Computed minimum direct gaps of crystals of space group Pnnm

This table collects calculated minimum direct gaps for 7 crystals of space group Pnnm. The calculations used PBE and were carried out in FLEUR. The calculations use geometries relaxed earlier with PBEsol. Unlike the other columns, the mean atomic mass follows from the formula alone.

```json
[
  {"crystal": "LiCuS2", "mean atomic mass (u)": 33.65, "minimum direct gap (eV)": 0.9},
  {"crystal": "RuS2", "mean atomic mass (u)": 55.06, "minimum direct gap (eV)": 1.4},
  {"crystal": "CdCl2", "mean atomic mass (u)": 61.10, "minimum direct gap (eV)": 2.9},
  {"crystal": "FeSe2", "mean atomic mass (u)": 71.26, "minimum direct gap (eV)": 1.0},
  {"crystal": "CaI2", "mean atomic mass (u)": 97.96, "minimum direct gap (eV)": 3.4},
  {"crystal": "RuTe2", "mean atomic mass (u)": 118.76, "minimum direct gap (eV)": 1.1},
  {"crystal": "OsSb2", "mean atomic mass (u)": 144.58, "minimum direct gap (eV)": 0.8}
]
```

At 3.4 eV, the minimum direct gap of CaI2 is the largest in the set. The minimum direct gap of OsSb2, 0.8 eV, is the smallest. In this set, the mean atomic mass does not follow the minimum direct gap in any clear way.